**Overview of minimum optical phonon frequency, mean nearest-neighbour distance and elastic constant C33 in crystals of space group P-3m1 that contain selenium**

This page collects the minimum optical phonon frequency, mean nearest-neighbour distance and elastic constant C33 of 13 crystals of space group P-3m1 that contain selenium, as calculated with MACE-MPA-0 in MACE.

```
crystal      min. optical phonon at Γ (cm⁻¹)  mean nearest-neighbour distance (Å)  C33 (GPa)
VMoSe2                                155.13                               2.5371     254.94
Sr2CaSe3                               74.02                               3.0785      76.71
SnPb2Se3                               37.62                               3.0723      60.08
Cd6SeS5                                35.52                               2.7659     107.18
Mg2Cd4Se3S3                            33.60                               2.7521     104.01
Sn3Se2S                                24.01                               2.9792      65.47
Pb6Te5Se                               21.63                               3.2445      56.87
Pb6SeS5                                15.68                               3.0206      69.59
CrPtSe2                               −35.83                               2.6749     172.84
NaAu3Se2                              −42.78                               2.6828      18.38
CrAuSe2                               −42.84                               2.6789     110.02
FePtSe2                               −43.37                               2.5720     110.62
AlAuSe2                               −54.33                               2.6839     115.51
```

The elastic constant C33 and the mean nearest-neighbour distance run roughly against each other in this table, in that a higher elastic constant C33 usually comes with a smaller mean nearest-neighbour distance. One exception is Sr2CaSe3 against NaAu3Se2: Sr2CaSe3 has the higher elastic constant C33 (76.71 GPa against 18.38 GPa), yet its mean nearest-neighbour distance is larger, at 3.0785 Å compared with 2.6828 Å. Where a phonon frequency in the table is negative, it is really imaginary, so the structure in question is not stable in this form.